## A look at density, bulk modulus, longitudinal speed of sound and volume per atom in crystals that contain tellurium

Calculations with r2SCAN+D3(BJ), run in the unnamed code, supplied the density, bulk modulus, longitudinal speed of sound and volume per atom of the 15 crystals that contain tellurium collected in the table below. It is worth keeping in mind that such calculations do not reveal whether every one of these crystals can be synthesised. Some are known only as theoretical structures.

```
crystal        structure  density (g/cm³)  bulk modulus (GPa)  longitudinal speed of sound (km/s)  volume per atom (Å³)
PdTeSe              P3m1            7.924               66.92                               3.439                 21.86
Zn3TeS2            I-4m2            4.884               69.15                               4.760                 21.98
Zn3Hg3TeSe3S2       P31m            6.737               58.57                               3.557                 25.19
Zn2Hg2TeSe2S         R3m            6.729               56.22                               3.474                 26.21
ZrHf2Te2S4          C2/m            5.851               29.52                               3.088                 26.23
Zn3Hg3Te2Se3S       P31m            6.836               55.27                               3.442                 26.76
Cd3TeS2            I-4m2            5.241               54.68                               3.773                 27.93
TeSe5                 C2            5.116               19.16                               2.551                 28.26
ZnHgTeSe             R3m            6.885               52.06                               3.341                 28.49
AsTeS2                P1            3.770                8.23                               1.956                 29.36
ZrTe2               Pa-3            6.373               68.48                               4.000                 30.09
Mg4Hg2Te3Se3        P3m1            5.132               44.56                               3.475                 30.15
TeSe                  C2            5.635               21.81                               2.631                 30.44
Te5Se                 C2            5.992               21.78                               2.604                 33.11
CdTe            wurtzite            5.753               42.18                               3.231                 34.64
```

As a rule, crystals with a higher bulk modulus here also have a higher longitudinal speed of sound, though the pattern is not without exceptions. The comparison between PdTeSe and Cd3TeS2 breaks the pattern. The bulk modulus is 66.92 GPa for PdTeSe and 54.68 GPa for Cd3TeS2, but the longitudinal speed of sound of PdTeSe, 3.439 km/s, is lower than the 3.773 km/s found for Cd3TeS2. The same kind of departure appears for Zn3Hg3Te2Se3S and Mg4Hg2Te3Se3. Here Zn3Hg3Te2Se3S is the crystal with the higher bulk modulus, at 55.27 GPa rather than 44.56 GPa, but its longitudinal speed of sound, 3.442 km/s, is lower than the 3.475 km/s of Mg4Hg2Te3Se3.